## Tin-doped crystals, calculated distance to the site's neighbours and change in volume per atom

This section collects distance to the site's neighbours and change in volume per atom for 14 tin-doped crystals. All values are my own GFN1-xTB results from tblite 0.8.0.

| crystal | crystal structure | defect | mean distance to neighbours (Å) | change in volume (%) |
|---|---|---|---|---|
| AlGa4As4P | R3m | Sn-doped, cell of 30 atoms | 2.6134 | 2.651 |
| Al4As3P | Amm2 | Sn-doped, cell of 32 atoms | 2.5404 | 1.835 |
| AlAs | wurtzite | Sn-doped, cell of 36 atoms | 2.5309 | 1.525 |
| Ga3AlAs4 | I222 | Sn-doped, +0.5% biaxial strain in the (100) plane, cell of 32 atoms | 2.7026 | 1.439 |
| Al3AsP2 | P3m1 | Sn-doped, cell of 54 atoms | 2.5421 | 1.299 |
| Al5As4P | I-4m2 | Sn-doped, cell of 50 atoms | 2.6890 | 1.269 |
| SiGe2 | C2/m | Sn-doped, cell of 24 atoms | 2.6367 | 1.034 |
| GaP | R3m | Sn-doped, +1.6% biaxial strain in the (111) plane, cell of 32 atoms | 2.6133 | 0.968 |
| Ga5InBAs7 | R3m | Sn-doped, cell of 56 atoms | 2.5576 | 0.095 |
| Al3In3AsP5 | P3m1 | Sn-doped, cell of 48 atoms | 2.5786 | -0.361 |
| In4AsP3 | R3m | Sn-doped, cell of 32 atoms | 2.5360 | -0.430 |
| Al3In2AsP4 | R3m | Sn-doped, cell of 40 atoms | 2.5605 | -0.453 |
| AlInP2 | R3m | Sn-doped, cell of 52 atoms | 2.5295 | -0.478 |
| In2AsP | P3m1 | Sn-doped, cell of 36 atoms | 2.6051 | -0.571 |

For these crystals, change in volume per atom and distance to the site's neighbours appear unrelated. Mean change in volume per atom: -0.366 % for the 6 crystals that contain indium, 1.502 % for the rest. The change in volume per atom is largest for Sn-doped AlGa4As4P and smallest for Sn-doped In2AsP.